**Screening films with (010) faces by ionisation energy and band gap**

This screening covered 10 films with (010) faces. Their ionisation energy and band gap were computed with PBEsol+D3(BJ) in SIESTA and are collected in the table. The atomic positions and cell shapes had already been relaxed with PBEsol, not with the method used for these calculations.

| crystal | crystal structure | film | ionisation energy (eV) | band gap (eV) |
|---|---|---|---|---|
| Mg3ZnO4(010) | C2/m | 4.5 Å | 3.978 | 0.69 |
| In2Ag3BiO6(010) | C2/m | 5.1 Å | 4.794 | 1.16 |
| ZnCd3Se4(010) | Cm | 8.4 Å | 5.829 | 1.85 |
| SiGeO4(010) | Cmmm | 12.3 Å | 7.802 | 2.26 |
| Cd2SeS(010) | Pmc2_1 | 14.6 Å | 5.673 | 1.22 |
| Ga4InSb4P(010) | Cm | 4.3 Å | 4.858 | 1.19 |
| GaIn3N4(010) | Cm | 5.2 Å | 5.151 | 0.51 |
| Al2B2SbAs3(010) | Cm | 3.7 Å | 5.234 | 1.35 |
| Si2N2O(010) | Cmc2_1 | 5.5 Å | 6.383 | 2.67 |
| Na3AlGeSe(010) | Ima2 | 20.6 Å | 2.145 | 0.50 |

Where the ionisation energy is higher, the band gap is usually larger too. The trend has exceptions. GaIn3N4(010) has a higher ionisation energy than In2Ag3BiO6(010) (5.151 eV against 4.794 eV), yet its band gap, 0.51 eV, is smaller than that of In2Ag3BiO6(010), 1.16 eV. The band gap ranges from 0.50 eV for Na3AlGeSe(010) to 2.67 eV for Si2N2O(010).